# Crystals that contain scandium: formation energy, volume per atom and density

Here we list formation energy, volume per atom and density for 15 crystals that contain scandium. The calculations used PBEsol and were run in VASP. Mean atomic mass comes from the chemical formula, not from the calculations.

```
crystal        structure  formation energy (eV/atom)  volume per atom (Å³)  density (g/cm³)  mean atomic mass (u)
ScTaSbP            P-6m2                     −0.8392                  19.2            8.172                  94.7
ScFeBi2O6            R-3                     −1.8047                  13.0            7.865                  61.5
ScPb3Se4           Pm-3m                     −0.6759                  26.6            7.673                 122.8
ScGa2InN4           R-3m                     −0.5457                  10.6            6.930                  44.4
ScIn2SbTe3Se3       Imm2                     −0.4519                  27.2            6.204                 101.6
La3YSc4O12            Pm                     −3.6431                  12.9            5.661                  43.9
ScAgSe2              R3m                     −1.0774                  22.9            5.623                  77.7
ScNbB2            Pmc2_1                     −0.6509                  12.0            5.530                  39.9
ScSbTe2S              Pm                     −0.7710                  28.1            5.359                  90.8
Y2ScNb              Pmm2                      0.2307                  24.8            5.292                  78.9
ScN            rock salt                     −2.0936                  11.2            4.377                  29.5
Sc2GeS              R-3m                     −1.4147                  18.7            4.324                  48.7
LaScAl4             Pmma                     −0.4642                  19.8            4.070                  48.6
Li2Sc2Te3Se          R3m                     −0.9868                  30.2            3.882                  70.7
Sc3AlN4             Imm2                     −1.7418                  12.4            3.649                  27.2
```

Li2Sc2Te3Se has the largest volume per atom in the table, 30.2 Å³. ScGa2InN4 has the smallest volume per atom, 10.6 Å³. As a rule of thumb, a higher mean atomic mass comes with a larger volume per atom in this table. Some crystals do not follow it. Compare ScTaSbP and Li2Sc2Te3Se. ScTaSbP has the higher mean atomic mass, 94.7 u against 70.7 u. But its volume per atom is smaller, 19.2 Å³ against 30.2 Å³. This also happens for ScGa2InN4 and Sc3AlN4. ScGa2InN4 has a higher mean atomic mass than Sc3AlN4 (44.4 u vs. 27.2 u). Its volume per atom is still smaller than that of Sc3AlN4 (10.6 Å³ vs. 12.4 Å³).

Whether a crystal can be made is not shown by these calculations. Some entries are known only in theory.